Calculated effective electron mass, formation energy, mean nearest-neighbour distance and effective hole mass of crystals that contain tin

This section collects effective electron mass, formation energy, mean nearest-neighbour distance and effective hole mass for 12 crystals that contain tin. The values are results of r2SCAN calculations carried out with VASP 6.6.1.

| crystal | structure | electron mass (mₑ) | formation energy (eV/atom) | mean nearest-neighbour distance (Å) | hole mass (mₑ) |
|---|---|---|---|---|---|
| CdSnTeSe | Ima2 | 0.344 | -0.342 | 2.8325 | 0.26 |
| CdGe2SnO7 | C2 | 0.268 | -1.766 | 1.8169 | 2.33 |
| HfGeSn2As4 | Cm | 0.648 | -0.059 | 2.5073 | 0.70 |
| TiSn2Pb3O9 | Pm | 0.450 | -1.926 | 2.0664 | 0.84 |
| CsSnIBrCl | Pmm2 | 0.220 | -1.398 | 3.0803 | 0.11 |
| Sc2Cd3SnO8 | Cm | 0.327 | -2.203 | 2.0853 | 3.53 |
| Sr3HfSn2O9 | P4/mmm | 0.296 | -2.899 | 2.2032 | 1.69 |
| Sn4Se5S3 | P1 | 0.301 | -0.407 | 2.4703 | 0.60 |
| KYSn2O6 | P4/mmm | 0.250 | -2.311 | 2.1682 | 1.62 |
| SrSn3Te4 | Pm-3m | 0.126 | -0.680 | 3.2323 | 0.05 |
| Si7SnC8 | P3m1 | 0.390 | -0.142 | 1.8951 | 0.61 |
| CdSnPbS3 | P3m1 | 0.266 | -0.578 | 2.8422 | 0.47 |

The effective hole mass and the mean nearest-neighbour distance tend to move in opposite directions: a larger effective hole mass usually comes with a smaller mean nearest-neighbour distance. An exception is found in Sr3HfSn2O9 and Si7SnC8. The effective hole mass is 1.69 mₑ for Sr3HfSn2O9 and 0.61 mₑ for Si7SnC8, so Sr3HfSn2O9 has the larger effective hole mass, while its mean nearest-neighbour distance, 2.2032 Å, is larger than that of Si7SnC8, 1.8951 Å. The mean nearest-neighbour distance ranges from 1.8169 Å for CdGe2SnO7 to 3.2323 Å for SrSn3Te4.